For 14 films that contain platinum, the work function and net spin moment per atom were calculated with VASP at the PBEsol level. The results are given in the table.

\begin{tabular}{lrrrr}
\hline
crystal & crystal structure & film & work function (eV) & net moment per atom (μB) \\
\hline
V8Pd5Pt5(001) & – & 7 Å, Pt at the surface & 4.813 & 0.1 \\
Al5Co4Pt(110) & P4/mmm & 5.9 Å & 4.889 & 0.2 \\
Al2CoPt(001) & P2\_1 & 4.7 Å & 4.486 & 0.2 \\
NiPt(110) & P4/mmm & 13.3 Å & 5.431 & 0.5 \\
NdPt3(111) & Cu3Au type & 4.7 Å & 3.689 & 0.7 \\
Co3Ni3Pd2Pt(11-20) & – & 8 Å, Pt at the surface & 4.907 & 1.0 \\
FeNiPt2(110) & Pmmm & 6.5 Å & 5.321 & 1.1 \\
FeNi2Pt(110) & Imma & 4.2 Å & 5.247 & 1.2 \\
Co4NiPt2(100) & C2/m & 8.5 Å & 4.982 & 1.2 \\
FeCoPt2(110) & – & 8 Å, Co at the surface & 5.081 & 1.4 \\
Fe5Ni4Pt(110) & P4/mmm & 3.6 Å & 4.807 & 1.8 \\
MnFeNiPt(11-20) & R3m & 4.0 Å & 4.579 & 1.9 \\
Fe2CoPt(110) & Pmmm & 8.5 Å & 4.966 & 1.9 \\
Fe3Pt(111) & Cu3Au type & 8.5 Å & 5.027 & 2.1 \\
\hline
\end{tabular}

The net spin moment per atom and the work function appear to be unrelated within this set. The extremes of the work function are given by NiPt(110) with 5.431 eV at the upper end and by NdPt3(111) with 3.689 eV at the lower end.